**Computed minimum optical phonon frequency, bulk modulus and Young's modulus for a set of crystals of space group C2 that contain antimony**

The table below lists the minimum optical phonon frequency, bulk modulus and Young's modulus of 10 crystals of space group C2 that contain antimony. All values were calculated with MACE-MPA-0 in MACE.

| crystal | min. optical phonon at Γ (cm⁻¹) | bulk modulus (GPa) | Young's modulus (GPa) |
|---|---|---|---|
| TaNb3Sb4 | 47 | 148 | 174.78 |
| Li4VSbO6 | 128 | 92 | 122.91 |
| Al2B3Sb5 | 78 | 78 | 81.36 |
| Al8Sb4As3P | 62 | 63 | 78.61 |
| Al2In4Sb3As3 | 47 | 48 | 55.68 |
| AlCuSb2P2 | 36 | 42 | 53.07 |
| In4B2Sb3As3 | 42 | 53 | 50.78 |
| Mg2Ge2Sb3P | 50 | 45 | 35.80 |
| Cd2Ge2Sb3P | 32 | 40 | 34.36 |
| AgAuSb3 | 26 | 60 | 33.90 |

Looking at the Young's modulus column, TaNb3Sb4 comes out on top with 174.78 GPa and AgAuSb3 at the bottom with 33.90 GPa. Across most of the table, the crystals with a higher Young's modulus are also the ones with a higher bulk modulus. This does not hold for AlCuSb2P2 and AgAuSb3. Although AlCuSb2P2 has the higher Young's modulus of the two (53.07 GPa against 33.90 GPa), its bulk modulus is lower, at 42 GPa against 60 GPa.